## Density and Poisson's ratio across a set of crystals of four elements

Each row of the table is one of 16 crystals of four elements, and the columns give the density and Poisson's ratio. These values were obtained by calculation with SevenNet-0+D3(BJ) in SevenNet.

| crystal | density (g/cm³) | Poisson's ratio |
|---|---|---|
| MgCdHg2Te4 (Pm) | 6.30 | 0.4076 |
| ZrHfGe2O8 (C222) | 5.94 | 0.3671 |
| In4SiGe3O14 (R-3m) | 6.67 | 0.3297 |
| Rb3KNi2O4 (Amm2) | 3.63 | 0.3070 |
| SiSnPb2O8 (Cmm2) | 7.96 | 0.3028 |
| Ga2BiSbTe6 (Pm) | 6.58 | 0.3457 |
| Ti2BrN2Cl (Pmm2) | 3.88 | 0.2446 |
| ZrHf2TiCl16 (P1) | 3.39 | 0.2709 |
| RbKNiO2 (Cmcm) | 3.39 | 0.2967 |
| ScGaIn2O6 (R-3) | 6.13 | 0.3397 |
| AlGaSbN3 (Cc) | 5.58 | 0.2983 |
| Zr2HfSiO8 (Immm) | 6.16 | 0.3238 |
| ZrTiSe2S2 (P3m1) | 4.77 | 0.3084 |
| TaNbAl2O8 (Cm) | 5.27 | 0.3258 |
| Li2SiGeO5 (Cc) | 2.99 | 0.2740 |
| HfTiPb2O6 (Amm2) | 9.00 | 0.3562 |

A crystal with a higher density will, more often than not, also have a higher Poisson's ratio. Not every pair follows this rule. SiSnPb2O8 has a higher density than ZrHfGe2O8 (7.96 g/cm³ against 5.94 g/cm³), yet its Poisson's ratio is lower: 0.3028 against 0.3671.